Computed bulk modulus, density and Poisson's ratio for a set of crystals that contain oxygen

This table contains 8 crystals that contain oxygen. For each, the bulk modulus, density and Poisson's ratio were calculated with PET-OMat-S+D3(BJ) in UPET 0.3.1. Some of these crystals exist only on paper. Calculations like these do not show which of them can be made.

| crystal | bulk modulus (GPa) | density (g/cm³) | Poisson's ratio |
|---|---|---|---|
| HfSO (P2_13) | 147 | 8.349 | 0.325 |
| Ta3VO10 (P1) | 125 | 7.661 | 0.261 |
| LaFe2BiO6 (R3) | 134 | 7.438 | 0.284 |
| BaHfFe2O6 (R3) | 128 | 6.898 | 0.295 |
| SrBiBrO2 (Cmcm) | 45 | 6.458 | 0.227 |
| Li2TiWO6 (R3) | 128 | 5.636 | 0.242 |
| Li2ZrSeO6 (R3) | 140 | 4.660 | 0.238 |
| NbAlO4 (I-4m2) | 173 | 4.348 | 0.341 |

In the table, the Poisson's ratio of NbAlO4 (0.341) is the highest, and that of SrBiBrO2 (0.227) the lowest. In most cases, a higher bulk modulus goes with a higher Poisson's ratio. Li2ZrSeO6 and BaHfFe2O6 depart from this tendency. The bulk modulus of Li2ZrSeO6 is higher (140 GPa against 128 GPa), but its Poisson's ratio is lower (0.238 against 0.295).